### Computed reflectance at 589 nm, extinction coefficient at 589 nm and refractive index at 193 nm of crystals that contain iridium

We calculated the reflectance at 589 nm, extinction coefficient at 589 nm and refractive index at 193 nm of 7 crystals that contain iridium with PBEsol, using VASP 6.6.1, and the results are collected in the table. The mean atomic mass comes straight from the formula and is not an outcome of the calculations.

| crystal | structure | reflectance at 589 nm (%) | extinction coefficient at 589 nm | refractive index at 193 nm | mean atomic mass (u) |
|---|---|---|---|---|---|
| IrPb | NiAs type | 56.53 | 3.3 | 1.207 | 200 |
| GaIr | Pnma | 55.20 | 3.3 | 2.353 | 131 |
| NiIrGe2 | P2_1/c | 51.07 | 2.8 | 1.772 | 99 |
| NiIrGe2 | Pmc2_1 | 49.66 | 2.7 | 1.756 | 99 |
| TiIr | CsCl type | 45.83 | 2.2 | 1.117 | 120 |
| IrGe | Pnma | 44.55 | 2.2 | 2.332 | 132 |
| IrSi | Pnma | 38.92 | 1.1 | 2.783 | 110 |

There is a tendency here: where the extinction coefficient at 589 nm is higher, the reflectance at 589 nm is mostly higher as well.